**Oxygen vacancies and their calculated gap between filled and empty levels and outward shift of the neighbours**

The following table covers 11 oxygen vacancies. Their gap between filled and empty levels and outward shift of the neighbours are not measured values but results of WC calculations that I carried out with SIESTA 5.4.2.

| crystal | crystal structure | defect | gap between filled and empty levels (eV) | mean outward shift of neighbours (Å) |
|---|---|---|---|---|
| LaNbO4 | I4_1/a | O vacancy, cell of 23 atoms | 0.979 | -0.08 |
| AlGa2InO6 | Cm | O vacancy (next to 1 Ga and 2 In), cell of 29 atoms | 2.386 | -0.17 |
| NiAs2O4 | P4_2/mbc | O vacancy (next to 2 As and 1 Ni), cell of 27 atoms | 0.065 | -0.35 |
| InGaZnO4 | R3m | O vacancy (next to 3 In and 1 Zn), cell of 27 atoms | 0.983 | -0.10 |
| AlHO2 | – | O vacancy (4-fold site), sheet, cell of 31 atoms | 2.895 | -0.04 |
| MgZn2O3 | C2/m | O vacancy (site 2 of 4), cell of 23 atoms | 1.193 | -0.05 |
| Ti3PbO8 | Cmmm | O vacancy (next to 1 O, 1 Pb and 2 Ti), cell of 23 atoms | 1.304 | -0.18 |
| SiSn3O8 | Cmmm | O vacancy (next to 3 Sn), cell of 23 atoms | 1.280 | -0.12 |
| Li2O | antifluorite | O vacancy, cell of 23 atoms | 1.827 | 0.06 |
| SrCaC2O6 | Pmc2_1 | O vacancy (site 1 of 4), cell of 39 atoms | 3.089 | -0.39 |
| TiSiO4 | Pnc2 | O vacancy (next to 1 Si and 2 Ti), cell of 23 atoms | 0.846 | -0.05 |

In this table, the outward shift of the neighbours and the gap between filled and empty levels show no clear relation to each other. The gap between filled and empty levels is largest for the O vacancy in SrCaC2O6 and smallest for the O vacancy in NiAs2O4, with values of 3.089 eV and 0.065 eV.